Here are calculated values for 13 films with (001) faces, covering ionisation energy, band gap and electron affinity, obtained with HSE06@PBE using GPAW. The geometries used here come from an earlier relaxation with r2SCAN.

| crystal | crystal structure | film | ionisation energy (eV) | band gap (eV) | electron affinity (eV) |
|---|---|---|---|---|---|
| Li4PH(001) | I4_1/a | 15.1 Å | 3.855 | 2.054 | 1.8 |
| Pb2TeSe(001) | C2/m | 14.5 Å | 4.372 | 0.951 | 3.4 |
| PbSe(001) | rock salt | 15.5 Å | 4.753 | 1.086 | 3.7 |
| RbBSe3(001) | P2_1/c | 8.9 Å | 5.196 | 2.675 | 2.5 |
| InCl(001) | Cmcm | 15.8 Å | 5.313 | 2.150 | 3.2 |
| HfSe2(001) | P2_1/c | 13.2 Å | 5.792 | 1.807 | 4.0 |
| BaMoS4(001) | I4_1/a | 12.2 Å | 6.362 | 2.232 | 4.1 |
| SnS2(001) | Fd-3m | 5.3 Å | 6.628 | 2.221 | 4.4 |
| HfO2(001) | P4_2/mnm | 9.6 Å | 7.210 | 5.518 | 1.7 |
| ZrHfO4(001) | P-42_1m | 6.4 Å | 7.543 | 5.890 | 1.7 |
| TaInO4(001) | P2/c | 7.8 Å | 7.841 | 4.335 | 3.5 |
| SiGeO4(001) | P-42_1m | 5.6 Å | 9.395 | 4.916 | 4.5 |
| MgF2(001) | Pa-3 | 4.9 Å | 10.128 | 8.073 | 2.1 |

The band gap is largest for MgF2(001), at 8.073 eV, and smallest for Pb2TeSe(001), at 0.951 eV. There is a general tendency for the ionisation energy to be higher where the band gap is larger, with some exceptions. One pair that goes against the trend is Li4PH(001) and PbSe(001). The band gap is 2.054 eV for Li4PH(001) and 1.086 eV for PbSe(001), while the ionisation energy is 3.855 eV and 4.753 eV, so the ionisation energy of Li4PH(001) is lower despite its larger band gap. RbBSe3(001) and HfSe2(001) also go against the trend: RbBSe3(001) has the larger band gap (2.675 eV against 1.807 eV), yet its ionisation energy is lower, at 5.196 eV compared with 5.792 eV for HfSe2(001). The mean band gap is 5.165 eV over the 4 crystals that contain oxygen and 2.583 eV over the others.